Calculated values of the elastic constant C33, mean nearest-neighbour distance and bulk modulus for 12 crystals that contain lithium are collected in the table. The calculations used SevenNet-l3i5 in SevenNet.

```
crystal     structure  C33 (GPa)  mean nearest-neighbour distance (Å)  bulk modulus (GPa)
SrLiAl       P6_3/mmc         28                               3.1239               22.54
LiCuBr2        P4/mmm         40                               2.7036               36.14
Li2TaNbSe6         R3         68                               2.5253               38.09
Li3VTe3S          R3m         22                               2.3783               11.65
LiGaS2           P3m1         21                               2.2980               20.11
LiSiBSe4          I-4         47                               2.1968               30.03
LiScF4           R-3m         76                               2.1247               61.71
NaLiTi4O6       P-3m1        167                               2.1184              126.36
LiTi2O3         P-3m1        163                               2.0990              134.14
LiTa2AuO6          R3        211                               2.0249              118.48
NaLi4F5        I4/mmm        102                               2.0078               55.16
LiAlO2           R-3m        243                               1.9796              141.32
```

On the whole, the elastic constant C33 is lower where the mean nearest-neighbour distance is larger. The tendency does not hold for LiCuBr2 and LiGaS2: LiCuBr2 has the larger mean nearest-neighbour distance, 2.7036 Å against 2.2980 Å, but a higher elastic constant C33, 40 GPa against 21 GPa. NaLi4F5 and LiAlO2 have nearly the same mean nearest-neighbour distance (2.0078 Å and 1.9796 Å), but clearly different values of elastic constant C33: 102 GPa and 243 GPa.